**Calculated elastic constant C44, longitudinal speed of sound and formation energy of crystals that contain nitrogen**

The table below lists the elastic constant C44, longitudinal speed of sound and formation energy of 12 crystals that contain nitrogen, calculated with PET-OMAD-S in UPET.

| crystal | structure | C44 (GPa) | longitudinal speed of sound (km/s) | formation energy (eV/atom) |
|---|---|---|---|---|
| AlIn2AsN2 | I-4m2 | 28.10 | 5.0 | −0.29 |
| LuInN2 | P3m1 | 40.71 | 4.5 | −0.72 |
| AlIn2N3 | P3m1 | 50.30 | 6.2 | −0.41 |
| Al5GaPN5 | P3m1 | 82.60 | 8.8 | −1.13 |
| YSc2In2N5 | R3m | 83.91 | 7.0 | −1.12 |
| Ta4C3N | Pm-3m | 100.74 | 5.9 | −0.80 |
| Zr3Hf2VN6 | P3m1 | 111.87 | 6.7 | −1.75 |
| MgTiAl2N4 | P-6m2 | 122.68 | 9.3 | −1.20 |
| ZrHf2C2N | I4mm | 133.67 | 6.4 | −1.36 |
| Zr4NbN5 | R-3m | 183.76 | 7.5 | −1.81 |
| ZrTi4N5 | R-3m | 191.66 | 8.8 | −1.94 |
| Ti2NbCN2 | P3m1 | 192.18 | 8.7 | −1.47 |

At the upper end of the formation energy values is AlIn2AsN2 with −0.29 eV/atom. At the lower end is ZrTi4N5 with −1.94 eV/atom. As a rule, though not without exceptions, a higher formation energy goes together with a lower elastic constant C44 in this table. This does not hold for Ta4C3N and Al5GaPN5. Although the formation energy of Ta4C3N is higher (−0.80 eV/atom compared with −1.13 eV/atom), its elastic constant C44 is higher (100.74 GPa compared with 82.60 GPa). A mean formation energy of −1.72 eV/atom is found for the 4 crystals that contain zirconium, compared with −0.89 eV/atom for the remainder.